Entropy at 298 K, shear modulus and heat capacity at 300 K of crystals that contain lutetium

We run PET-OMAD-S calculations in UPET on 16 crystals that contain lutetium and collect their entropy at 298 K, shear modulus and heat capacity at 300 K in the table below.

```
crystal       structure  entropy at 298 K (J/(K·mol of atoms))  shear modulus (GPa)  isobaric heat capacity at 300 K (J/(K·mol of atoms))
LuCuS2             P3m1                                   34.4                19.70                                                 23.36
CsLuS2             R-3m                                   40.9                20.59                                                 24.16
LuMg3Sc2          P-3m1                                   35.4                22.68                                                 24.00
Na3Lu2YS6          C2/m                                   33.5                24.74                                                 23.53
LuAuSn     half-Heusler                                   44.0                38.22                                                 24.97
LuVO4          I4_1/amd                                   22.5                48.61                                                 19.22
LuPtSb     half-Heusler                                   41.0                48.64                                                 24.68
LuYV2O8           I-4m2                                   21.0                50.88                                                 19.01
LuYNi2Sb2         P-4m2                                   35.8                55.30                                                 24.35
LuNi2       cubic Laves                                   35.7                57.23                                                 24.18
LuOs2Si2         I4/mmm                                   31.6                68.65                                                 22.48
LuRh3B            Pm-3m                                   32.7                73.19                                                 22.25
LuY2B6             R-3m                                   16.7               145.18                                                 18.43
Lu2YB6             R-3m                                   18.3               151.40                                                 18.20
LuTiN2           P4/mmm                                   19.3               179.04                                                 20.46
LuZr2B6            R-3m                                   14.4               196.50                                                 17.41
```

When the shear modulus goes up, the entropy at 298 K mostly goes down. Compare LuPtSb with LuCuS2. With 48.64 GPa against 19.70 GPa, LuPtSb has the higher shear modulus, yet its entropy at 298 K of 41.0 J/(K·mol of atoms) comes out higher than the 34.4 J/(K·mol of atoms) we find for LuCuS2. If we scan the shear modulus column, LuZr2B6 comes out on top and LuCuS2 ends up at the bottom.